On the densities of states near the Fermi level of crystals of two elements

The following table gathers calculated densities of states near the Fermi level for 12 crystals of two elements. The calculations were performed in SIESTA at the AM05 level. All structures had been relaxed beforehand at the r2SCAN level. The column giving the mean atomic mass is derived from the formula, not from the calculations.

```
crystal   structure  DOS within 0.2 eV of the Fermi level (states/eV per atom)  mean atomic mass (u)
Ge3C         P2_1/m                                                       0.16                    57
W3Si4        I4/mmm                                                       0.17                    95
Mg2Ge         P-62m                                                       0.23                    40
AgAu3    Cu3Au type                                                       0.26                   175
AlAg8        I4/mmm                                                       0.27                    99
Mg2Ge        P4/nmm                                                       0.28                    40
Pt2Si      P6_3/mmc                                                       0.38                   139
NbNi3        I4/mmm                                                       0.43                    67
Pd2Si      P6_3/mmc                                                       0.45                    80
TiAu         P4/nmm                                                       0.53                   122
Ti2Pd        I4/mmm                                                       0.65                    67
Mg2Sc      P6_3/mmc                                                       1.11                    31
```

At 1.11 states/eV per atom, the density of states near the Fermi level of Mg2Sc is the highest in the table, whereas that of Ge3C, at 0.16 states/eV per atom, is the lowest. Knowing the density of states near the Fermi level of a crystal in this set would tell one little about its mean atomic mass. Averaged over the 3 crystals that contain germanium, the density of states near the Fermi level is 0.22 states/eV per atom, compared with 0.47 states/eV per atom for the others.